Calculated density of states near the Fermi level, maximum atomic spin moment and surface energy of films that contain cobalt

In the table below are the density of states near the Fermi level, maximum atomic spin moment and surface energy of 8 films that contain cobalt. These values were not taken from elsewhere but calculated by us with PBE in VASP 6.6.1.

```
crystal         crystal structure    film  DOS within 0.2 eV of the Fermi level (states/eV per atom)  max. spin moment of an atom (μB)  surface energy (J/m²)
BaCoCuAs2(100)              I-4m2   8.3 Å                                                       0.71                              1.09                   0.60
CoNiCuSn(010)              P2_1/m   6.4 Å                                                       0.98                              1.51                   1.15
Co3Ag(111)             Cu3Au type   8.5 Å                                                       1.01                              1.84                   1.34
CoCu(100)                    C2/m  20.6 Å                                                       0.97                              1.72                   1.64
Co2Pd(10-10)            CdI2 type  11.4 Å                                                       1.09                              1.96                   1.85
CoRh(10-10)             NiAs type   9.2 Å                                                       1.34                              1.91                   1.92
FeCo(100)                    C2/m   8.5 Å                                                       0.92                              2.94                   2.47
Fe2Co5(100)                  C2/m   7.9 Å                                                       1.21                              2.92                   2.63
```

The highest surface energy in the table belongs to Fe2Co5(100) (2.63 J/m²), and the lowest to BaCoCuAs2(100) (0.60 J/m²). Looking across the table, the maximum atomic spin moment and the surface energy mostly move together, so that a larger maximum atomic spin moment usually comes with a higher surface energy.

The comparison between Co3Ag(111) and CoCu(100) runs the other way. Although the maximum atomic spin moment of Co3Ag(111) is larger, at 1.84 μB against 1.72 μB, its surface energy is lower, at 1.34 J/m² against 1.64 J/m². If we group together the 3 crystals that contain copper, their mean surface energy comes to 1.13 J/m², while the other crystals average 2.04 J/m².